Calculations with revPBE in SIESTA supply the mean nearest-neighbour distance, effective electron mass and band gap of the 14 crystals that contain fluorine gathered in the following table. Only the mean atomic mass was not calculated, since it follows directly from the formula.

| crystal | structure | mean nearest-neighbour distance (Å) | electron mass (mₑ) | mean atomic mass (u) | band gap (eV) |
|---|---|---|---|---|---|
| CsKF2 | R-3m | 2.87 | 0.5 | 53 | 5.754 |
| CsAuF2 | R-3m | 2.71 | 0.5 | 92 | 0.630 |
| CsAgF2 | R-3m | 2.71 | 0.5 | 70 | 2.227 |
| CsNaF2 | R-3m | 2.67 | 0.5 | 48 | 5.567 |
| CsCuF2 | R-3m | 2.55 | 0.5 | 59 | 0.631 |
| BaCuOF | P4/nmm | 2.44 | 0.5 | 59 | 0.435 |
| CuPbOF | P4/nmm | 2.37 | 0.5 | 76 | 0.474 |
| BaPdF4 | I4/mcm | 2.14 | 2.0 | 53 | 1.145 |
| PdPbF4 | I4/mcm | 2.13 | 1.2 | 65 | 0.765 |
| HfTiN2F2 | P-4m2 | 2.12 | 3.6 | 49 | 2.209 |
| SrPdF4 | I4/mcm | 2.12 | 2.0 | 45 | 0.951 |
| CdSnF6 | R-3 | 2.07 | 0.6 | 43 | 3.550 |
| CaSnF6 | R-3 | 2.07 | 0.9 | 34 | 4.945 |
| MgZnF4 | Cmmm | 2.07 | 0.5 | 28 | 5.147 |

As a rule, the mean atomic mass tends to be lower where the band gap is larger. Against this tendency, CsKF2 has a larger band gap than CdSnF6 (5.754 eV against 3.550 eV) but a higher mean atomic mass (53 u against 43 u). The band gap ranges from 0.435 eV for BaCuOF to 5.754 eV for CsKF2.